We used the unnamed code with PBEsol to calculate the formation energy, volume per atom and density of 10 crystals that contain silicon. The table shows the values. Unlike the other columns, the mean atomic mass comes from the formula, not from the calculations.

| crystal | mean atomic mass (u) | formation energy (eV/atom) | volume per atom (Å³) | density (g/cm³) |
|---|---|---|---|---|
| Pt6Si2Ge (P-6) | 144.36 | -0.5785 | 14.6 | 16.392 |
| Co3Pt2Si10 (C2/m) | 56.52 | -0.5591 | 13.8 | 6.811 |
| ZrSi3O8 (P-4m2) | 25.29 | -2.9001 | 20.0 | 2.104 |
| TiVSi4 (Amm2) | 35.19 | -0.5239 | 13.3 | 4.396 |
| SiGe3O8 (P3m1) | 31.16 | -1.8407 | 19.9 | 2.602 |
| Hf3Si4GeO16 (P1) | 40.68 | -2.8290 | 17.4 | 3.892 |
| La2AuPt3Si3Sn (P1) | 126.30 | -0.9088 | 19.7 | 10.668 |
| PdIrSi (Amm2) | 108.91 | -0.5267 | 13.9 | 12.975 |
| ZrHfSiGe (Pm) | 92.61 | -0.8748 | 17.5 | 8.809 |
| Si5Ge2C5 (Cm) | 28.81 | 0.5480 | 15.6 | 3.071 |

There is a tendency for the volume per atom to decrease as the formation energy increases. The tendency does not hold for Si5Ge2C5 and Co3Pt2Si10. Although the formation energy of Si5Ge2C5 is higher (0.5480 eV/atom against -0.5591 eV/atom), its volume per atom is larger (15.6 Å³ against 13.8 Å³).

Crystals that contain oxygen (3 of them) have a mean volume per atom of 19.1 Å³, compared with 15.5 Å³ for the others. Of all entries, ZrSi3O8 has the largest volume per atom (20.0 Å³). TiVSi4 has the smallest (13.3 Å³).